## Computed ionisation energy, electron affinity and band gap of selected films that contain silicon

The table below lists the ionisation energy, electron affinity and band gap of 14 films that contain silicon, all calculated with LAK in VASP 6.6.1. Before these calculations, the structures were relaxed using a different method, PBE.

| crystal | crystal structure | film | ionisation energy (eV) | electron affinity (eV) | band gap (eV) |
|---|---|---|---|---|---|
| SiGe(110) | zinc blende | 9.9 Å, H-capped | 4.8 | 3.1 | 1.69 |
| SiGeO4(010) | Cmmm | 9.3 Å | 7.9 | 5.4 | 2.51 |
| Y2Si3N4O3(100) | P-42_1m | 3.8 Å | 5.3 | 2.3 | 3.00 |
| SiGe2Sn(11-20) | R3m | 6.3 Å, H-capped | 4.9 | 3.2 | 1.71 |
| MgSiN2(010) | Pna2_1 | 6.5 Å | 5.7 | 2.5 | 3.14 |
| TiSiC2(11-20) | R3m | 9.6 Å | 4.4 | 3.4 | 1.04 |
| MgSiO3(100) | C2/m | 12.6 Å | 8.1 | 2.8 | 5.31 |
| HfSiTe4(110) | Cmc2_1 | 7.6 Å | 4.8 | 4.2 | 0.59 |
| Mg2TiSiO6(0001) | – | 9 Å, Si at the surface | 7.7 | 3.7 | 4.01 |
| Si3N4(0001) | P6_3/m | 4.4 Å | 6.0 | 4.4 | 1.66 |
| Si2GeN4(010) | P2_1/m | 7.5 Å | 6.1 | 4.7 | 1.33 |
| SiO2(100) | P4_32_12 | 5.1 Å | 9.0 | 2.7 | 6.34 |
| Y2Si2O7(110) | – | 11 Å, O at the surface | 6.7 | 2.1 | 4.61 |
| LiSi2N3(110) | Cmc2_1 | 13.8 Å | 5.8 | 1.5 | 4.33 |

Of the crystals in the table, SiO2(100) has the largest band gap (6.34 eV) and HfSiTe4(110) has the smallest band gap (0.59 eV). Broadly speaking, the band gap and the ionisation energy rise together, though there are some exceptions. Y2Si3N4O3(100) goes against this. Its band gap is larger than that of Si2GeN4(010) (3.00 eV against 1.33 eV), yet its ionisation energy is lower (5.3 eV against 6.1 eV). Likewise, LiSi2N3(110) has a larger band gap than SiGeO4(010) (4.33 eV and 2.51 eV respectively), but the ionisation energy of LiSi2N3(110) is lower, with 5.8 eV against 7.9 eV. Taking the 6 crystals that contain oxygen on their own gives a mean band gap of 4.30 eV, while the rest of the table averages 1.94 eV.